### Minimum direct gaps of crystals that contain gallium from calculation

The table below collects the calculated minimum direct gaps of 11 crystals that contain gallium, obtained with revPBE in PySCF 2.15.1. Prior to the calculations, PBEsol was used to relax the crystal structures. Mean atomic masses are taken from the formula rather than from the calculations.

| crystal | structure | minimum direct gap (eV) | mean atomic mass (u) |
|---|---|---|---|
| GaAl3N4 | P3m1 | 3.4 | 25.8 |
| Al2GaP3 | P3m1 | 2.2 | 36.1 |
| AlGa5N6 | P3m1 | 2.2 | 38.3 |
| AlGa2P3 | P3m1 | 2.0 | 43.2 |
| Al3Ga3AsP5 | P3m1 | 1.5 | 43.3 |
| Zn2GaAgS4 | Pmn2_1 | 1.7 | 54.6 |
| Al2GaAs3 | P3m1 | 1.2 | 58.1 |
| GaAlAs2 | R3m | 0.9 | 61.6 |
| GaIn2P3 | P3m1 | 0.6 | 65.4 |
| Al2GaSb3 | P3m1 | 0.6 | 81.5 |
| AlGaIn2Sb4 | P-4m2 | 0.2 | 101.7 |

Crystals with a higher mean atomic mass mostly have a smaller minimum direct gap. An exception appears with Zn2GaAgS4 and Al3Ga3AsP5. Although Zn2GaAgS4 has the higher mean atomic mass (54.6 u against 43.3 u), its minimum direct gap of 1.7 eV is larger than the 1.5 eV of Al3Ga3AsP5. In the series Al2GaP3 2.2 eV, Al2GaAs3 1.2 eV, Al2GaSb3 0.6 eV, the minimum direct gap decreases steadily from one member to the next. At the top of the range in minimum direct gap stands GaAl3N4 with 3.4 eV, while AlGaIn2Sb4, with 0.2 eV, sits at the bottom.

Whether every one of these crystals can be made is not something these calculations reveal, and some exist only on paper.